### Calculated formation energy and density of states near the Fermi level of crystals of space group P3m1

The formation energy and density of states near the Fermi level below were calculated for 19 crystals of space group P3m1 with rev-vdW-DF2, using CP2K.

| crystal | formation energy (eV/atom) | DOS within 0.2 eV of the Fermi level (states/eV per atom) |
|---|---|---|
| Re2Se3S | -0.1552 | 0.77 |
| ZrMoCN | -0.5492 | 0.73 |
| NbSnSe2S2 | -0.5489 | 0.56 |
| ZrWSnTe6 | -0.1937 | 0.53 |
| ReSnSe2S2 | -0.1105 | 0.53 |
| NbWSe2S2 | -0.8873 | 0.48 |
| ReWTeS3 | -0.4066 | 0.43 |
| MoSnTe3S | -0.1344 | 0.42 |
| HfSi3Ge2C2 | 0.0597 | 0.34 |
| PtSiSnC | 0.2321 | 0.33 |
| Hg2SnTe2Se | -0.1638 | 0.27 |
| HfTaSnS6 | -1.1316 | 0.27 |
| HfMoTe3Se | -0.6019 | 0.27 |
| ZrNbSnS6 | -0.8944 | 0.26 |
| Si2Ge2SnC | 0.3040 | 0.26 |
| Ge5SnC2 | 0.4230 | 0.24 |
| ZrWSnS6 | -0.9200 | 0.23 |
| Si5Ge2C3 | 0.2976 | 0.20 |
| Zn2SnTe2Se | -0.2803 | 0.16 |

Formation energy and density of states near the Fermi level are not clearly related in these data. The 3 crystals that contain rhenium have a mean density of states near the Fermi level of 0.58 states/eV per atom. The others average 0.35 states/eV per atom. Of all entries, Re2Se3S has the highest density of states near the Fermi level (0.77 states/eV per atom) and Zn2SnTe2Se the lowest (0.16 states/eV per atom).